I ran SevenNet-l3i5 calculations in SevenNet 0.13.0 for 10 crystals of four elements. The table gives their formation energy and volume per atom.

| crystal | formation energy (eV/atom) | volume per atom (Å³) |
|---|---|---|
| BaSrCdP2 (Cmc2_1) | -0.928 | 29.134 |
| BaAg2GeSe4 (I-42m) | -0.729 | 27.870 |
| CsRbGeF6 (P3m1) | -2.800 | 18.896 |
| BaZrPb2O7 (Imma) | -1.814 | 15.075 |
| Ba3TiNb2O9 (P-3m1) | -2.876 | 13.957 |
| BaTi2PbO6 (Amm2) | -2.700 | 13.312 |
| Ce2TaPO8 (Cm) | -2.758 | 12.402 |
| HfWMo2N4 (P2/m) | -0.619 | 10.537 |
| ZrHfTi2O8 (Pmm2) | -3.049 | 10.283 |
| HfTi4VN6 (P3m1) | -1.627 | 9.797 |

For formation energy, HfWMo2N4 is at the top with -0.619 eV/atom. ZrHfTi2O8 is at the bottom with -3.049 eV/atom. Sorting by volume per atom doesn't bring the formation energy into any clear order. For the 5 crystals that contain oxygen, I get a mean formation energy of -2.639 eV/atom. The remaining ones give -1.341 eV/atom.